Crystals of space group R-3m and their minimum direct gap and density

This table gives minimum direct gap and density for 14 crystals of space group R-3m. The values are not measured. They were calculated with MS2, using VASP 6.6.1. The mean atomic mass in the table is not a result of the calculations. It follows directly from the chemical formula.

| crystal | minimum direct gap (eV) | density (g/cm³) | mean atomic mass (u) |
|---|---|---|---|
| LiAlO2 | 7.3 | 3.457 | 16 |
| B6As | 3.2 | 3.621 | 20 |
| NaAlO2 | 5.5 | 3.638 | 20 |
| SiGe | 0.9 | 3.911 | 50 |
| CsYS2 | 3.1 | 4.093 | 71 |
| CsLaS2 | 3.0 | 4.283 | 84 |
| Cs2O | 1.6 | 4.455 | 94 |
| CuBiCl4 | 1.0 | 4.811 | 69 |
| CsBiS2 | 1.9 | 5.527 | 102 |
| CsLuS2 | 3.0 | 5.648 | 93 |
| CuBiBr4 | 0.8 | 5.793 | 99 |
| CuBiF4 | 0.9 | 6.936 | 58 |
| GaAgO2 | 2.0 | 7.314 | 52 |
| SnPbTe2 | 0.2 | 7.499 | 145 |

When the crystals are compared by minimum direct gap, those with a larger minimum direct gap mostly have a lower density. Compare CsLuS2 and SiGe. CsLuS2 has the larger minimum direct gap, 3.0 eV against 0.9 eV. Its density, however, is higher: 5.648 g/cm³ against 3.911 g/cm³.